For 13 tin-doped crystals, maximum gap near the Fermi level, distance to the site's neighbours and substitution energy were calculated with PBEsol using VASP and are tabulated below.

```json
[
  {"crystal": "ScZnAlO4", "crystal structure": "R3m", "defect": "Sn-doped, cell of 28 atoms", "max. gap near the Fermi level (eV)": 2.00, "mean distance to neighbours (Å)": 2.084, "substitution energy (eV)": 5.63},
  {"crystal": "MgAlInO4", "crystal structure": "R3m", "defect": "Sn-doped, cell of 28 atoms", "max. gap near the Fermi level (eV)": 1.85, "mean distance to neighbours (Å)": 2.066, "substitution energy (eV)": 5.17},
  {"crystal": "Ga4In3P7", "crystal structure": "Cm", "defect": "Sn-doped, cell of 28 atoms", "max. gap near the Fermi level (eV)": 0.88, "mean distance to neighbours (Å)": 2.553, "substitution energy (eV)": 1.11},
  {"crystal": "LaPtSb", "crystal structure": "half-Heusler", "defect": "Sn-doped, cell of 24 atoms", "max. gap near the Fermi level (eV)": 0.30, "mean distance to neighbours (Å)": 2.909, "substitution energy (eV)": 0.64},
  {"crystal": "AlGa2P3", "crystal structure": "P3m1", "defect": "Sn-doped, cell of 24 atoms", "max. gap near the Fermi level (eV)": 1.25, "mean distance to neighbours (Å)": 2.526, "substitution energy (eV)": 1.67},
  {"crystal": "Sc2AlInN4", "crystal structure": "Pmm2", "defect": "Sn-doped, cell of 32 atoms", "max. gap near the Fermi level (eV)": 1.23, "mean distance to neighbours (Å)": 2.239, "substitution energy (eV)": 3.44},
  {"crystal": "AlSb", "crystal structure": "zinc blende", "defect": "Sn-doped, cell of 32 atoms", "max. gap near the Fermi level (eV)": 1.02, "mean distance to neighbours (Å)": 2.638, "substitution energy (eV)": 0.99},
  {"crystal": "ScGaN2", "crystal structure": "P3m1", "defect": "Sn-doped, cell of 36 atoms", "max. gap near the Fermi level (eV)": 1.73, "mean distance to neighbours (Å)": 2.146, "substitution energy (eV)": 1.94},
  {"crystal": "Zn2SiO4", "crystal structure": "I-42d", "defect": "Sn-doped, cell of 28 atoms", "max. gap near the Fermi level (eV)": 2.05, "mean distance to neighbours (Å)": 1.958, "substitution energy (eV)": 4.63},
  {"crystal": "Al4Ga2As5P", "crystal structure": "Cm", "defect": "Sn-doped, cell of 36 atoms", "max. gap near the Fermi level (eV)": 0.51, "mean distance to neighbours (Å)": 2.584, "substitution energy (eV)": 2.15},
  {"crystal": "Sc3Al2N5", "crystal structure": "R-3m", "defect": "Sn-doped, cell of 40 atoms", "max. gap near the Fermi level (eV)": 0.50, "mean distance to neighbours (Å)": 2.172, "substitution energy (eV)": 3.43},
  {"crystal": "CaMg2Bi2", "crystal structure": "P-3m1", "defect": "Sn-doped, cell of 30 atoms", "max. gap near the Fermi level (eV)": 0.51, "mean distance to neighbours (Å)": 2.997, "substitution energy (eV)": 0.76},
  {"crystal": "LaBiO3", "crystal structure": "R3c", "defect": "Sn-doped, cell of 30 atoms", "max. gap near the Fermi level (eV)": 1.29, "mean distance to neighbours (Å)": 2.275, "substitution energy (eV)": 0.31}
]
```

A larger distance to the site's neighbours tends to go with a smaller maximum gap near the Fermi level, with some exceptions. Sn-doped AlSb is an exception: its distance to the site's neighbours is larger than that of Sn-doped Sc3Al2N5 (2.638 Å against 2.172 Å), yet its maximum gap near the Fermi level is larger (1.02 eV against 0.50 eV). Of all entries, Sn-doped CaMg2Bi2 has the largest distance to the site's neighbours and Sn-doped Zn2SiO4 the smallest distance to the site's neighbours, at 2.997 Å and 1.958 Å.

The defects are neutral, and their energies refer to atoms exchanged with the pure elements.